The table below collects the mean nearest-neighbour distance and density for 20 crystals that contain copper, computed with PBEsol in VASP.

```
crystal             mean nearest-neighbour distance (Å)  density (g/cm³)
ZnCu6Ge (P-6m2)                                  2.5568            8.986
ScIn2Cu3O6 (P-3m1)                               1.9051            5.832
Cu5Br2Cl3 (Immm)                                 2.5099            5.797
Al4NiCuRhRu (Pm)                                 2.5250            7.046
Ti2CoCu (P4/mmm)                                 2.5658            6.812
Cu3Ru5 (Im-3m)                                   2.5585           11.205
CoCuSn2 (P-6m2)                                  2.5315            8.647
Al2Ni2Cu3Ag (Pmm2)                               2.5298            7.905
AlInCu2O4 (R-3m)                                 1.8935            5.874
MnCu2SiS4 (Pmn2_1)                               2.2006            3.941
Al3Cu4Ru3 (Pm)                                   2.5042            8.297
Ta2FeCuO7 (C2)                                   1.8901            6.990
AlGaCu2O4 (R-3m)                                 1.8751            5.726
ZrZnCu2Se4 (Aem2)                                2.3962            5.525
Al8Ni6CuAg (Cmmm)                                2.4961            6.205
Cu2Pt (R32)                                      2.6113           13.886
Ba2ZnCuO4 (P4/mmm)                               2.0526            5.689
Al5CuPt2 (Pm)                                    2.5515            8.363
Nb3Cu (Cmmm)                                     2.6886            8.856
SrCuAgGe2 (I-4m2)                                2.6855            6.883
```

Most of the time, the crystal with the higher density is also the one with the larger mean nearest-neighbour distance. Not every pair fits. With 8.647 g/cm³, CoCuSn2 has a higher density than SrCuAgGe2 (6.883 g/cm³), and still its mean nearest-neighbour distance of 2.5315 Å is smaller than that of SrCuAgGe2, 2.6855 Å.

Of all the crystals here, Cu2Pt gives the highest density, 13.886 g/cm³, and MnCu2SiS4 the lowest density, 3.941 g/cm³. Similar density doesn't mean similar mean nearest-neighbour distance, as Al4NiCuRhRu (7.046 g/cm³) and Ta2FeCuO7 (6.990 g/cm³) show with a mean nearest-neighbour distance of 2.5250 Å and 1.8901 Å respectively.